**Crystals of space group Imm2 that contain molybdenum and their formation energy, lattice parameter c, band gap and volume per atom**

The table below lists the formation energy, lattice parameter c, band gap and volume per atom of 7 crystals of space group Imm2 that contain molybdenum. All values were calculated with optB88-vdW in CP2K. These calculations say nothing about whether every crystal listed can be made. Some of the crystals exist only on paper.

| crystal | formation energy (eV/atom) | c (Å) | band gap (eV) | volume per atom (Å³) |
|---|---|---|---|---|
| ScHfW2Mo2 | -0.0889 | 7.597 | 0.0 | 18.27 |
| WMo3Te8 | -0.1407 | 6.268 | 0.8 | 27.19 |
| WMo3Se8 | -0.6252 | 5.803 | 0.9 | 21.55 |
| ReWMo2S8 | -0.9541 | 5.529 | 0.0 | 18.17 |
| WMo3S8 | -1.0712 | 5.548 | 0.9 | 18.49 |
| TaReMo2S8 | -1.1325 | 5.548 | 0.7 | 18.38 |
| TiReMo2S8 | -1.1358 | 5.583 | 0.0 | 18.23 |

The lattice parameter c ranges from 5.529 Å for ReWMo2S8 to 7.597 Å for ScHfW2Mo2. A higher formation energy usually goes together with a larger lattice parameter c in this table. ReWMo2S8 and TiReMo2S8 run against this tendency. ReWMo2S8 has the higher formation energy (-0.9541 eV/atom against -1.1358 eV/atom), yet its lattice parameter c is smaller (5.529 Å against 5.583 Å). The series WMo3S8 5.548 Å, WMo3Se8 5.803 Å, WMo3Te8 6.268 Å shows the lattice parameter c increasing steadily as one element moves down its group. The mean lattice parameter c is 5.552 Å for the 4 crystals that contain sulfur. It is 6.556 Å for all other crystals in the table.